# Results for crystals with the rutile structure that contain oxygen: density and lattice parameter a

The density and lattice parameter a given here for 8 crystals with the rutile structure that contain oxygen were obtained by calculation, with PW91 as the method and SIESTA as the code. The mean atomic mass is not a calculated result. It follows directly from the chemical formula.

\begin{tabular}{lrrr}
\hline
crystal & density (g/cm³) & mean atomic mass (u) & a (Å) \\
\hline
PbO2 & 8.638 & 80 & 5.12 \\
OsO2 & 11.281 & 74 & 4.51 \\
TaO2 & 9.862 & 71 & 4.98 \\
SnO2 & 6.428 & 50 & 4.87 \\
PdO2 & 6.878 & 46 & 4.56 \\
GeO2 & 5.798 & 35 & 4.51 \\
MnO2 & 5.062 & 29 & 4.44 \\
SiO2 & 4.104 & 20 & 4.24 \\
\hline
\end{tabular}

Of the crystals in the table, PbO2 has the largest lattice parameter a, at 5.12 Å, and SiO2 the smallest lattice parameter a, at 4.24 Å. Across the table, crystals with a higher mean atomic mass mostly have a larger lattice parameter a as well, although the link is not strict. The comparison between OsO2 and SnO2 departs from this pattern, since OsO2 has the higher mean atomic mass, 74 u against 50 u, while its lattice parameter a is smaller, 4.51 Å against 4.87 Å.